### Table of ionisation energy, band gap and electron affinity for films with (100) faces that contain oxygen

Here is what I got for 8 films with (100) faces that contain oxygen. The table lists their ionisation energy, band gap and electron affinity, all calculated with r2SCAN in VASP 6.6.1. The crystal structures come from a prior PBEsol relaxation.

| crystal | crystal structure | film | ionisation energy (eV) | band gap (eV) | electron affinity (eV) |
|---|---|---|---|---|---|
| TiVO4(100) | P-42_1m | 9.1 Å | 5.8 | 0.30 | 5.532 |
| Mg10Zn3Sn2O15(100) | – | 13 Å, Sn at the surface | 5.4 | 1.09 | 4.314 |
| Y2TeO2(100) | I4/mmm | 3.9 Å | 4.6 | 1.57 | 3.073 |
| GeSnO4(100) | P-42_1m | 9.2 Å | 8.4 | 2.20 | 6.221 |
| Li2CdSiO4(100) | C2/m | 19.2 Å | 2.8 | 2.29 | 0.527 |
| Ga2O3(100) | C2/m | 17.9 Å | 7.4 | 2.90 | 4.473 |
| GaPO4(100) | I-4 | 9.9 Å | 8.9 | 3.83 | 5.053 |
| SrZrO3(100) | Pnma | 8.7 Å | 6.1 | 4.11 | 2.019 |

The electron affinity ranges from 0.527 eV for Li2CdSiO4(100) up to 6.221 eV for GeSnO4(100). The ionisation energy and the electron affinity follow each other fairly well: a higher ionisation energy mostly means a larger electron affinity, with some exceptions. I'd point to Ga2O3(100) and TiVO4(100) as one exception. The ionisation energy is 7.4 eV for Ga2O3(100) and 5.8 eV for TiVO4(100), while the electron affinity is 4.473 eV for Ga2O3(100) and 5.532 eV for TiVO4(100), so the electron affinity of Ga2O3(100) is smaller despite its higher ionisation energy.